The table lists 9 crystals of space group I-42m that contain tellurium together with their longitudinal speed of sound, elastic constant C12 and minimum optical phonon frequency, calculated with PET-OMAD-S in UPET 0.3.1.

| crystal | longitudinal speed of sound (km/s) | C12 (GPa) | min. optical phonon at Γ (cm⁻¹) |
|---|---|---|---|
| ZnCu2GeTe4 | 3.72 | 44.7 | 51.04 |
| Mg2GaAgTe4 | 3.47 | 32.8 | 40.90 |
| NaMg2AlTe4 | 3.37 | 27.0 | 36.45 |
| CdAg2GeTe4 | 3.30 | 39.2 | 34.02 |
| Cu2HgGeTe4 | 3.36 | 45.0 | 31.78 |
| Cs2HgSnTe4 | 2.11 | 8.5 | 30.58 |
| K2HgSnTe4 | 2.31 | 15.2 | 27.39 |
| TiCu2HgTe4 | 3.15 | 48.5 | 26.24 |
| Rb2HgSnTe4 | 2.16 | 8.9 | 25.30 |

Crystals with a higher longitudinal speed of sound tend to have a higher minimum optical phonon frequency as well. The tendency does not hold for TiCu2HgTe4 and Cs2HgSnTe4. With a longitudinal speed of sound of 3.15 km/s, TiCu2HgTe4 exceeds Cs2HgSnTe4 (2.11 km/s), but the minimum optical phonon frequency of TiCu2HgTe4, 26.24 cm⁻¹, is lower than that of Cs2HgSnTe4, 30.58 cm⁻¹.

With respect to the minimum optical phonon frequency, the extremes are ZnCu2GeTe4 at 51.04 cm⁻¹ and Rb2HgSnTe4 at 25.30 cm⁻¹. The mean minimum optical phonon frequency is 28.26 cm⁻¹ over the 5 crystals that contain mercury and 40.60 cm⁻¹ over the remaining ones. The series K2HgSnTe4 27.39 cm⁻¹, Rb2HgSnTe4 25.30 cm⁻¹, Cs2HgSnTe4 30.58 cm⁻¹ differs in one element only, taken from successive periods of the same group. The minimum optical phonon frequency is not monotonic along it.